This table holds maximum atomic spin moment and maximum gap near the Fermi level of 15 point defects in crystals that contain oxygen, all worked out by calculation in CP2K with PBEsol. The structures had been relaxed beforehand with r2SCAN.

| crystal | crystal structure | defect | max. spin moment of an atom (μB) | max. gap near the Fermi level (eV) |
|---|---|---|---|---|
| K2TaSbO6 | P4/mmm | 8.33% N | 0.76 | 0.2 |
| GeSn3O8 | Pmmm | N-doped, cell of 24 atoms | 0.93 | 0.7 |
| BiFeO3 | R3c | Au-doped, cell of 40 atoms | 3.89 | 0.7 |
| BaSrTi2O6 | P4mm | 16.7% N | 0.80 | 0.8 |
| Y2ZnNiO6 | R-3 | Al-doped, cell of 40 atoms | 0.26 | 0.8 |
| Zr2HfTiO8 | I-42m | P-doped, cell of 24 atoms | 0.67 | 1.2 |
| TaNbAl2O8 | Cm | 6.25% P | 0.72 | 1.4 |
| Ba2ZnGe2O7 | P-42_1m | Sb-doped, cell of 24 atoms | 0.45 | 1.5 |
| Mg4ZnO5 | R-3m | Ag-doped, cell of 40 atoms | 0.37 | 1.8 |
| Ba2BiSbCl2O4 | Amm2 | Bi-on-Ba antisite (site 2 of 2), cell of 30 atoms | 0.69 | 2.2 |
| Zr3TiO8 | Immm | O vacancy (site 2 of 3), cell of 35 atoms | 0.00 | 2.6 |
| KLiNb2O6 | C2 | Zr-doped, cell of 30 atoms | 0.50 | 2.7 |
| Li2TaSbO6 | R3 | Hf-doped, cell of 40 atoms | 0.11 | 3.0 |
| HfW2O8 | P-3m1 | Ta-doped, cell of 33 atoms | 0.63 | 3.6 |
| LaNbO4 | I4_1/a | 12.5% Hf | 0.12 | 4.0 |

Crystals with a larger maximum atomic spin moment mostly have a smaller maximum gap near the Fermi level. The Bi-on-Ba antisite in Ba2BiSbCl2O4 and Al-doped Y2ZnNiO6 are an exception. The maximum atomic spin moment of the Bi-on-Ba antisite in Ba2BiSbCl2O4, 0.69 μB, exceeds that of Al-doped Y2ZnNiO6, 0.26 μB, yet the maximum gap near the Fermi level of the Bi-on-Ba antisite in Ba2BiSbCl2O4 is larger: 2.2 eV against 0.8 eV. A further exception is Ta-doped HfW2O8 against Ag-doped Mg4ZnO5. Its maximum atomic spin moment is larger, 0.63 μB to 0.37 μB, but its maximum gap near the Fermi level, 3.6 eV, is larger than the 1.8 eV of Ag-doped Mg4ZnO5. LaNbO4 with 12.5% Hf has the largest maximum gap near the Fermi level in the table, at 4.0 eV, and K2TaSbO6 with 8.33% N the smallest, at 0.2 eV.